## How films with (10-11) faces compare: surface energy, density of states near the Fermi level and mean nearest-neighbour distance

We calculated the surface energy, density of states near the Fermi level and mean nearest-neighbour distance of 11 films with (10-11) faces. The method was r2SCAN, and the program was VASP 6.6.1. The results fill the table below.

```
crystal	crystal structure	film	surface energy (J/m²)	DOS within 0.2 eV of the Fermi level (states/eV per atom)	mean nearest-neighbour distance (Å)
BaSr4(10-11)	R-3m	10.9 Å	0.41	1.502	4.227
CdIr4(10-11)	R-3m	7.1 Å	2.24	1.194	2.640
Y2C(10-11)	R-3m	12.2 Å	1.25	0.831	2.418
LaAu2(10-11)	P6/mmm	8.1 Å	0.79	0.732	2.870
Ba2N(10-11)	R-3m	13.4 Å	0.29	0.457	2.646
BaSi2(10-11)	CdI2 type	11.6 Å	0.51	0.398	2.706
Ca2N(10-11)	R-3m	9.1 Å	0.72	0.348	2.356
MoB2(10-11)	P6/mmm	10.2 Å	0.92	0.346	1.900
AlAg4(10-11)	R-3m	10.0 Å	0.96	0.285	2.751
Ag(10-11)	R-3m	7.4 Å	0.94	0.271	2.855
Al(10-11)	R-3m	5.8 Å	0.76	0.173	2.576
```

The density of states near the Fermi level ranges from 0.173 states/eV per atom for Al(10-11) up to 1.502 states/eV per atom for BaSr4(10-11). Knowing the density of states near the Fermi level of a crystal in this table tells you little about its mean nearest-neighbour distance.